# Point defects in crystals that contain oxygen compared by outward shift of the neighbours, maximum shift of a host atom and defect formation energy

Calculated values of outward shift of the neighbours, maximum shift of a host atom and defect formation energy for 10 point defects in crystals that contain oxygen follow. All runs used PBEsol in the unnamed plane-wave code.

| crystal | crystal structure | defect | mean outward shift of neighbours (Å) | max. shift of a host atom (Å) | defect formation energy (eV) |
|---|---|---|---|---|---|
| ThSiO4 | I4_1/amd | Th vacancy, cell of 35 atoms | 0.12 | 0.1 | 19.30 |
| CaCdBi4O12 | Pm | Bi vacancy (site 1 of 2), cell of 35 atoms | 0.06 | 0.9 | 9.98 |
| Ba2HfTiO6 | Pmm2 | O vacancy (site 2 of 5), cell of 39 atoms | 0.13 | 0.1 | 5.96 |
| HfCdO3 | R3c | Cd vacancy, cell of 69 atoms | 0.17 | 0.2 | 5.00 |
| KLaTi2O6 | Amm2 | O vacancy (site 2 of 3), cell of 39 atoms | 0.06 | 0.2 | 4.79 |
| Ba2TiSnO6 | Fm-3m | O vacancy, cell of 29 atoms | 0.01 | 0.2 | 3.79 |
| MgZnO2 | P4/mmm | Zn vacancy, cell of 31 atoms | 0.14 | 0.1 | 3.75 |
| YAlO3 | Imma | Al-on-Y antisite, cell of 40 atoms | -0.28 | 0.5 | 3.63 |
| ZnCr2Se2O2 | Cm | Cr vacancy (site 2 of 3), cell of 27 atoms | 0.27 | 1.1 | 1.87 |
| Ga4InCu3O8 | Pmm2 | In-on-Ga antisite (site 1 of 2), cell of 32 atoms | 0.11 | 0.1 | 1.54 |

The maximum shift of a host atom does not follow the outward shift of the neighbours in any clear way here.